Results for crystals of space group R3m: band gaps

The table lists band gaps for 6 crystals of space group R3m, calculated with HSEsol+SOC in the unnamed code. Relaxation of the structures was done earlier with r2SCAN. Unlike the other columns, the mean atomic mass follows from the formula alone.

```
crystal    mean atomic mass (u)  band gap (eV)
Hg5Te2Se3                 149.5           0.00
Cd5Te2Se3                 105.4           0.56
Al5Sb4As                   69.7           0.80
Zn5Te2Se3                  81.9           1.11
ScBN2                      20.9           3.58
AlBN2                      16.5           4.37
```

Of all entries, AlBN2 has the largest band gap, at 4.37 eV, and Hg5Te2Se3 the smallest, at 0.00 eV. Crystals whose mean atomic mass is higher tend to have a smaller band gap.

This does not hold for Zn5Te2Se3 and Al5Sb4As. Although Zn5Te2Se3 has the higher mean atomic mass (81.9 u against 69.7 u), its band gap of 1.11 eV is larger than the 0.80 eV of Al5Sb4As. Down the group, the band gap falls at each step: Zn5Te2Se3 1.11 eV, Cd5Te2Se3 0.56 eV, Hg5Te2Se3 0.00 eV.